### Longitudinal speed of sound and transverse speed of sound of crystals that contain tantalum

For 12 crystals that contain tantalum, longitudinal speed of sound and transverse speed of sound as calculated with PET-OMAD-S using UPET. The mean atomic mass is not calculated but taken from the formula.

```
crystal    structure  longitudinal speed of sound (km/s)  mean atomic mass (u)  transverse speed of sound (km/s)
Ti2TaNbN4        R3m                                7.30                 53.20                             4.010
TaNbAl6         Amm2                                6.38                 54.47                             3.857
ZrTiTa2N4       Pmm2                                6.60                 69.63                             3.736
TaNb3N4         P3m1                                6.83                 64.46                             3.515
Ta2Nb4N3        C2/m                                5.98                 86.17                             3.178
TaNbN2          P3m1                                6.19                 75.47                             3.157
TaN        rock salt                                6.11                 97.48                             3.140
TiTaGe2         R-3m                                4.83                 93.52                             2.556
TaNbSi          P3m1                                4.97                100.65                             2.367
Ta2AlCu         Pmmm                                4.48                113.11                             2.176
HfTaMo2       P4/mmm                                4.06                137.84                             1.685
TaNb       CsCl type                                3.80                136.93                             1.249
```

Transverse speed of sound tends to fall as mean atomic mass rises in this table. An exception is ZrTiTa2N4: its mean atomic mass is higher than that of TaNb3N4 (69.63 u against 64.46 u), yet its transverse speed of sound is higher (3.736 km/s against 3.515 km/s). Of all entries, Ti2TaNbN4 has the highest transverse speed of sound and TaNb the lowest transverse speed of sound, with 4.010 km/s and 1.249 km/s.